The table below collects the mean nearest-neighbour distance and density for 8 crystals of space group R-3m that contain molybdenum, computed with LDA in GPAW 26.7.0. The mean atomic mass column isn't a calculated result, since it simply follows from the formula.

| crystal | mean nearest-neighbour distance (Å) | density (g/cm³) | mean atomic mass (u) |
|---|---|---|---|
| MoB3 | 1.852 | 6.03 | 32 |
| NaMoO2 | 2.137 | 6.36 | 38 |
| BaSrZnMoO6 | 2.085 | 6.52 | 48 |
| VMoC2 | 2.083 | 7.66 | 43 |
| Mo2N | 2.110 | 9.92 | 69 |
| TaCo12Mo3 | 2.472 | 11.15 | 73 |
| TaMoC2 | 2.177 | 12.08 | 75 |
| WMo | 2.676 | 14.93 | 140 |

As a rough rule in this table, a higher mean atomic mass goes along with a larger mean nearest-neighbour distance, with some exceptions. Not every pair fits. With 48 u, BaSrZnMoO6 has a higher mean atomic mass than NaMoO2 (38 u), and still its mean nearest-neighbour distance of 2.085 Å is smaller than that of NaMoO2, 2.137 Å. Nothing in the table has a mean nearest-neighbour distance above that of WMo, 2.676 Å, or below that of MoB3, 1.852 Å.